Calculations with SevenNet-0+D3(BJ) in SevenNet 0.13.0 provide the transverse speed of sound, Poisson's ratio and formation energy of the 7 crystals that contain silver compiled below. Mean atomic masses were determined from the formulas and are not computed results.

| crystal | structure | transverse speed of sound (km/s) | Poisson's ratio | mean atomic mass (u) | formation energy (eV/atom) |
|---|---|---|---|---|---|
| BaMgAg2P2O8 | P-3m1 | 2.51 | 0.34 | 41 | −2.2015 |
| Ba2AgSbO6 | I4/m | 2.28 | 0.34 | 60 | −1.8096 |
| YAgSO | Pmm2 | 2.15 | 0.36 | 61 | −1.6731 |
| Mg2GaAgSe4 | I-42m | 1.77 | 0.37 | 68 | −0.8137 |
| In4Cu3AgS8 | C2 | 1.70 | 0.39 | 63 | −0.4990 |
| In2CuAgS4 | Ama2 | 1.53 | 0.41 | 66 | −0.4703 |
| KNa4AgSb2 | R-3m | 1.20 | 0.39 | 60 | −0.4021 |

The sequence of crystals by formation energy is reproduced exactly, in reverse, by their sequence by transverse speed of sound. Averaged over the 3 crystals that contain oxygen, the transverse speed of sound is 2.31 km/s. For the remaining crystals, the mean is 1.55 km/s.

These calculations do not settle whether all the crystals considered can be made, and several exist only on paper.